Below are elastic constant C12 and density of 14 crystals with the Heusler structure, calculated with LDA using SIESTA 5.4.2.

| crystal | C12 (GPa) | density (g/cm³) |
|---|---|---|
| CsNa2P | 13 | 3.4 |
| NaLi2Pb | 21 | 5.1 |
| Li2CdSn | 43 | 5.9 |
| Li2CdGe | 50 | 5.4 |
| LiSc2Co | 61 | 4.2 |
| Li2AuPd | 87 | 10.4 |
| LiGa2Pd | 99 | 7.6 |
| LiGa2Pt | 118 | 10.2 |
| LiGa2Rh | 122 | 7.9 |
| MgNi2Sn | 127 | 7.9 |
| LiCo2Si | 129 | 6.6 |
| LiGa2Ir | 138 | 10.5 |
| HfAlCu2 | 144 | 9.9 |
| AlRu2Mo | 234 | 9.9 |

Density ranges from 3.4 g/cm³ for CsNa2P up to 10.5 g/cm³ for LiGa2Ir. As a rule, the entries with a higher elastic constant C12 are also those with a higher density. The trend does not hold for LiCo2Si and Li2AuPd. Although the elastic constant C12 of LiCo2Si is higher (129 GPa versus 87 GPa), its density is lower (6.6 g/cm³ versus 10.4 g/cm³). A mean density of 9.1 g/cm³ holds for the 4 crystals that contain gallium, against 6.9 g/cm³ for the rest. LDA usually gives volumes slightly smaller than measured, and so densities slightly too high.